Using GPAW with PBE0@PBE, we calculated the band gaps of 13 crystals of space group I4/mmm, and the results are collected in the table. Before the calculations, each structure was relaxed with PBEsol. The mean atomic mass needs no calculation beyond the formula itself.

```
crystal     mean atomic mass (u)  band gap (eV)
Ca4Sb2O                       60          2.340
SrLi2Ta2O7                    48          4.703
Mg2CdO3                       35          3.356
Mg2ZnO3                       27          5.053
Ca4P2O                        34          2.848
Pb3Te2Se                     159          1.341
Ca4Bi2O                       85          2.247
SrO2                          40          5.606
K3BrCl2                       45          6.774
Sr2ZnN2                       54          2.421
BaSe2                         98          2.602
Na3Sb                         48          1.631
Ca4As2O                       47          2.740
```

At 6.774 eV, the band gap of K3BrCl2 is the largest listed. Pb3Te2Se sits at the other end with 1.341 eV. In general, a higher mean atomic mass goes with a smaller band gap in this table. BaSe2 and Na3Sb run against this tendency: BaSe2 has the higher mean atomic mass of the two (98 u against 48 u), yet its band gap is larger (2.602 eV against 1.631 eV). Also against the trend: K3BrCl2 has a higher mean atomic mass than Ca4P2O (45 u vs. 34 u) but a larger band gap (6.774 eV vs. 2.848 eV). For Ca4P2O 2.848 eV, Ca4As2O 2.740 eV, Ca4Sb2O 2.340 eV, Ca4Bi2O 2.247 eV, where one element moves down its group, the band gap goes down at every step.